The maximum shift of a host atom and outward shift of the neighbours of 9 silicon vacancies, calculated at the r2SCAN level with VASP, are listed in the table.

```
crystal,crystal structure,defect,max. shift of a host atom (Å),mean outward shift of neighbours (Å)
Si3Sn,Cmcm,"Si vacancy (next to 2 Si and 2 Sn), cell of 31 atoms",0.425,-0.2
Si2Sn,Pm,"Si vacancy (site 3 of 8), cell of 23 atoms",0.420,-0.1
Si4GePb,P3m1,"Si vacancy (site 1 of 4), cell of 23 atoms",0.362,-0.2
SiGe,I-4m2,"Si vacancy (next to 2 Ge and 2 Si), cell of 29 atoms",0.345,-0.2
Si15Ge,Amm2,"Si vacancy (site 3 of 8), cell of 31 atoms",0.207,-0.1
SrSiO3,cubic perovskite,"Si vacancy, cell of 39 atoms",0.197,0.2
CaSi2,R-3m,"Si vacancy, cell of 47 atoms",0.142,0.0
Zr3HfSi4S4,I4mm,"Si vacancy, cell of 23 atoms",0.081,0.0
TaWMoSi6,Fmm2,"Si vacancy (next to 1 Mo, 5 Si, 3 Ta and 1 W), cell of 26 atoms",0.073,0.0
```

The upper end of the maximum shift of a host atom range is occupied by the Si vacancy in Si3Sn (0.425 Å) and the lower end by the Si vacancy in TaWMoSi6 (0.073 Å). A broad inverse correlation between maximum shift of a host atom and outward shift of the neighbours is observed, with a larger maximum shift of a host atom mostly going together with a smaller outward shift of the neighbours. This tendency is not followed by the Si vacancy in Si2Sn and the Si vacancy in SiGe. Although the maximum shift of a host atom of the Si vacancy in Si2Sn is larger (0.420 Å against 0.345 Å), its outward shift of the neighbours of -0.1 Å is larger than the -0.2 Å of the Si vacancy in SiGe. Another deviation is observed for the Si vacancy in SrSiO3 relative to the Si vacancy in Zr3HfSi4S4. The maximum shift of a host atom of the Si vacancy in SrSiO3 is larger, at 0.197 Å compared with 0.081 Å, whereas its outward shift of the neighbours is larger, at 0.2 Å compared with 0.0 Å.